### Screening of films with (110) faces: electron affinity, minimum direct gap and ionisation energy

Listed below are the electron affinity, minimum direct gap and ionisation energy of 14 films with (110) faces, as obtained from calculations at the LDA level with GPAW 26.7.0. Prior to these calculations, all structures were relaxed with PBEsol.

| crystal | crystal structure | film | electron affinity (eV) | minimum direct gap (eV) | ionisation energy (eV) |
|---|---|---|---|---|---|
| HgTe(110) | – | 12 Å, Te at the surface | 4.601 | 0.4 | 5.0 |
| Hg2SeS(110) | Pmc2_1 | 7.4 Å | 5.031 | 0.6 | 5.6 |
| SnO2(110) | rutile | 16.8 Å | 7.049 | 0.6 | 7.6 |
| SnS(110) | Pnma | 9.4 Å | 4.587 | 0.7 | 5.3 |
| GeSe2(110) | Pa-3 | 9.6 Å | 4.263 | 0.7 | 4.8 |
| CdSe(110) | zinc blende | 10.8 Å | 4.766 | 1.1 | 5.9 |
| GaAgTe2(110) | I-42d | 11.1 Å | 4.243 | 1.2 | 5.4 |
| InAs(110) | zinc blende | 4.3 Å | 3.851 | 1.5 | 5.3 |
| SiC(110) | zinc blende | 13.9 Å, H-capped | 3.625 | 1.7 | 5.2 |
| AlCuSe2(110) | I-42d | 3.9 Å | 3.664 | 2.4 | 6.1 |
| Ta2O5(110) | Cmmm | 11.1 Å | 4.498 | 2.8 | 6.8 |
| MgWO4(110) | I4_1/amd | 4.8 Å | 4.262 | 3.4 | 7.7 |
| LiI(110) | – | 10 Å, Li at the surface | 2.413 | 3.4 | 5.9 |
| Sc2Si2O7(110) | C2/m | 10.1 Å | 3.392 | 4.2 | 7.5 |

Of all entries, Sc2Si2O7(110) has the largest minimum direct gap and HgTe(110) the smallest minimum direct gap, at 4.2 eV and 0.4 eV respectively. In the majority of cases, the crystals of larger electron affinity are those of smaller minimum direct gap. One departure from the trend concerns MgWO4(110) and SiC(110). With 4.262 eV against 3.625 eV, MgWO4(110) has the larger electron affinity, but its minimum direct gap (3.4 eV) is larger than that of SiC(110) (1.7 eV).